# Crystals of two elements and their density, volume per atom, maximum zone-centre phonon frequency without LO shift and Young's modulus

I calculated the density, volume per atom, maximum zone-centre phonon frequency without LO shift and Young's modulus of 10 crystals of two elements with SevenNet-0, running SevenNet, and set out the values in the table below.

```
crystal   structure  density (g/cm³)  volume per atom (Å³)  max. phonon at Γ, no LO shift (cm⁻¹)  Young's modulus (GPa)
Ba4Sb3        I-43d              5.1                  42.4                                    77                   26.1
Cd4Ag5       I4/mmm              9.4                  19.5                                   122                   37.1
CuIr          P-3m1             15.7                  13.5                                   193                  163.3
Mg3In    Cu3Au type              3.4                  22.8                                   206                   19.8
Fe5Ni3         C222              8.3                  11.4                                   281                  111.1
NiRu5         P-6m2             11.7                  13.3                                   310                   76.2
Pd2Si          Pnma              9.2                  14.6                                   343                   73.3
Si3Sn           R3m              3.6                  23.5                                   398                   68.2
Si7Ge3           Cm              3.2                  21.3                                   400                   97.3
TiO2       P4_2/mnm              4.1                  10.7                                   743                  242.0
```

No crystal in the table exceeds TiO2 in Young's modulus (242.0 GPa), and none falls below Mg3In (19.8 GPa). Looking down the table, I see that the crystals with a larger volume per atom mostly show a lower Young's modulus. Consider Si7Ge3 and Pd2Si. The volume per atom is 21.3 Å³ for Si7Ge3 and 14.6 Å³ for Pd2Si, so Si7Ge3 has the larger volume per atom. Its Young's modulus, however, is higher: 97.3 GPa, as against 73.3 GPa.